### Survey of elastic constant C12, Poisson's ratio, volume per atom and elastic constant C33 in crystals of space group P3m1

Listed below are 11 crystals of space group P3m1 with their elastic constant C12, Poisson's ratio, volume per atom and elastic constant C33. All values were computed with SevenNet-0 using SevenNet.

```
crystal   C12 (GPa)  Poisson's ratio  volume per atom (Å³)  C33 (GPa)
ZrHfTaN3        245             0.38                  11.6     364.53
CoNiRh          196             0.36                  12.3     402.96
LaLuY2O6        141             0.40                  14.2     152.85
ZrSi2C3         134             0.37                  12.3     376.81
Si5SnC6         117             0.27                  11.5     381.04
AlBPN            92             0.35                  11.6     212.88
YAlN2            80             0.38                  14.6     188.22
AlGa2P3          56             0.33                  20.9     120.67
ZnBeS2           54             0.30                  17.4     154.63
AlInSbAs         37             0.34                  29.9      85.66
AlGa2Sb3         33             0.33                  30.2      69.34
```

The volume per atom ranges from 11.5 Å³ for Si5SnC6 to 30.2 Å³ for AlGa2Sb3. The elastic constant C33 and the volume per atom broadly move in opposite directions across the table. Compare CoNiRh and ZrHfTaN3. The elastic constant C33 is higher for CoNiRh (402.96 GPa) than for ZrHfTaN3 (364.53 GPa), while the volume per atom is larger for CoNiRh (12.3 Å³) than for ZrHfTaN3 (11.6 Å³). A further exception is ZrSi2C3, which has a higher elastic constant C33 than AlBPN (376.81 GPa against 212.88 GPa), yet its volume per atom is larger: 12.3 Å³ against 11.6 Å³. The 5 crystals that contain aluminium have a mean volume per atom of 21.4 Å³, against 13.2 Å³ for the others.